## Calculated density and mean nearest-neighbour distance for crystals of three elements

Below you will find 13 crystals of three elements with their density and mean nearest-neighbour distance, all of them computed with LDA in SIESTA.

| crystal | density (g/cm³) | mean nearest-neighbour distance (Å) |
|---|---|---|
| CuScO2 (R3m) | 4.91 | 1.96 |
| CdZnS2 (R-3m) | 5.80 | 2.55 |
| WMoTe4 (Pm) | 8.87 | 2.73 |
| Hf3InN4 (Pm-3m) | 12.64 | 2.26 |
| WMoO4 (Cmmm) | 8.89 | 1.95 |
| Ir3Ru3W2 (P-6m2) | 18.70 | 2.67 |
| NbWTe4 (Pmn2_1) | 8.73 | 2.76 |
| Mo3SiC2 (P6_3/mmc) | 8.07 | 2.19 |
| YNbSe4 (P-6m2) | 5.87 | 2.71 |
| TaVN2 (P-6) | 10.78 | 1.99 |
| Cu2SeS (P3m1) | 5.67 | 2.25 |
| NbInO4 (C2/m) | 5.35 | 1.94 |
| Au4NCl (I-4m2) | 13.22 | 2.17 |

I don't see a clear connection between the density and the mean nearest-neighbour distance in these results.